# Volume per atom, lattice parameter b, density and lattice parameter c of crystals of space group F222

The table lists the volume per atom, lattice parameter b, density and lattice parameter c of 16 crystals of space group F222, calculated with PBE in GPAW 26.7.0.

| crystal | volume per atom (Å³) | b (Å) | density (g/cm³) | c (Å) |
|---|---|---|---|---|
| HfTaSi4 | 15.4 | 8.5017 | 8.5 | 8.803 |
| ZnCdSb4 | 30.3 | 11.9304 | 6.1 | 12.306 |
| ScTaGe4 | 17.2 | 8.8344 | 8.3 | 9.027 |
| TiPtSi | 15.3 | 8.5208 | 9.8 | 8.827 |
| Al4WMo | 15.5 | 8.3461 | 6.9 | 8.972 |
| TiVSi2Ge2 | 14.5 | 8.3483 | 5.7 | 8.612 |
| ScVGe4 | 16.5 | 8.7191 | 6.5 | 8.925 |
| ZrTiSi4 | 15.5 | 8.5122 | 4.5 | 8.794 |
| TiNbAl4 | 16.8 | 8.3515 | 4.1 | 9.316 |
| ZnCdP4 | 20.8 | 10.3925 | 4.0 | 11.042 |
| ZnCdBi4 | 33.5 | 12.3585 | 8.4 | 12.642 |
| ZnCdAs4 | 24.1 | 10.9334 | 5.5 | 11.490 |
| TiNbSi4 | 14.5 | 8.3473 | 4.8 | 8.633 |
| HfVAl2Sb2 | 19.1 | 9.1326 | 7.6 | 9.364 |
| ZrNiSi2Ge2 | 15.9 | 8.2057 | 6.1 | 9.183 |
| ScVSi4 | 14.6 | 8.3340 | 4.0 | 8.643 |

- Of all entries, ZnCdBi4 has the largest lattice parameter c, at 12.642 Å, and TiVSi2Ge2 the smallest lattice parameter c, at 8.612 Å.
- The volume per atom and the lattice parameter c tend to rise together: a larger volume per atom usually comes with a larger lattice parameter c.
- Compare ZrTiSi4 with TiPtSi: the volume per atom is 15.5 Å³ for ZrTiSi4 and 15.3 Å³ for TiPtSi, while the lattice parameter c is 8.794 Å and 8.827 Å. So the crystal with the larger volume per atom here has the smaller lattice parameter c.
- The mean lattice parameter c is 11.870 Å among the 4 crystals that contain cadmium, compared with 8.925 Å among the others.